Computed values for films that contain tantalum: mean nearest-neighbour distance, density of states near the Fermi level and surface energy

Calculations with PBEsol in VASP 6.6.1 give the mean nearest-neighbour distance, density of states near the Fermi level and surface energy for each of the 6 films that contain tantalum in the table.

| crystal | crystal structure | film | mean nearest-neighbour distance (Å) | DOS within 0.2 eV of the Fermi level (states/eV per atom) | surface energy (J/m²) |
|---|---|---|---|---|---|
| TaAgW3(010) | Cm | 4.6 Å | 2.63 | 1.05 | 2.6 |
| TaVN(100) | P4/nmm | 7.6 Å | 2.04 | 0.75 | 3.3 |
| Ta3Mo3N4(110) | P4mm | 6.4 Å | 2.07 | 0.58 | 2.4 |
| Ta2VC3(110) | I4/mmm | 6.5 Å | 2.09 | 0.53 | 1.7 |
| TaSi2(001) | I4/mmm | 8.2 Å | 2.54 | 0.39 | 2.2 |
| HfTa2O6(11-20) | P-3m1 | 3.6 Å | 1.99 | 0.19 | 0.7 |

The highest surface energy belongs to TaVN(100), at 3.3 J/m². The lowest surface energy belongs to HfTa2O6(11-20), at 0.7 J/m². The surface energy mostly follows the density of states near the Fermi level: crystals with a higher density of states near the Fermi level generally show a higher surface energy. Not every pair follows the tendency. TaAgW3(010) has the higher density of states near the Fermi level (1.05 states/eV per atom, compared with 0.75 states/eV per atom for TaVN(100)), yet its surface energy is lower (2.6 J/m², compared with 3.3 J/m²).